Using SevenNet-l3i5 in SevenNet 0.13.0, I worked out the minimum optical phonon frequency, maximum zone-centre phonon frequency without LO shift and volume per atom for 7 crystals that contain selenium, and these calculated values make up the table below.

```
crystal     structure  min. optical phonon at Γ (cm⁻¹)  max. phonon at Γ, no LO shift (cm⁻¹)  volume per atom (Å³)
MgZn3Se4         R-3m                              -70                                 240.7                 19.80
ZrHf3Se8         Cmmm                              -56                                 218.0                 23.29
ScAlSe3      P6_3/mmc                             -111                                 339.3                 24.31
Mg3Cd3SeS5       P3m1                               28                                 349.6                 25.29
Mg2Cd2SeS3       P3m1                               34                                 343.6                 25.53
Zn2TeSe           R3m                               46                                 192.5                 26.64
Hg3TeSe2         Imm2                               21                                 158.1                 32.86
```

Broadly speaking, the volume per atom and the minimum optical phonon frequency rise together, though there are some exceptions. Hg3TeSe2 and Mg2Cd2SeS3 are a case where the tendency fails, since Hg3TeSe2 has the larger volume per atom (32.86 Å³ compared with 25.53 Å³) but a minimum optical phonon frequency that is lower (21 cm⁻¹ compared with 34 cm⁻¹). Hg3TeSe2 comes out with the largest volume per atom in the table, 32.86 Å³, whilst MgZn3Se4 has the smallest volume per atom, 19.80 Å³. Following the usual convention, imaginary phonon frequencies are given in the table as negative numbers. A structure with such a frequency is not stable in this form.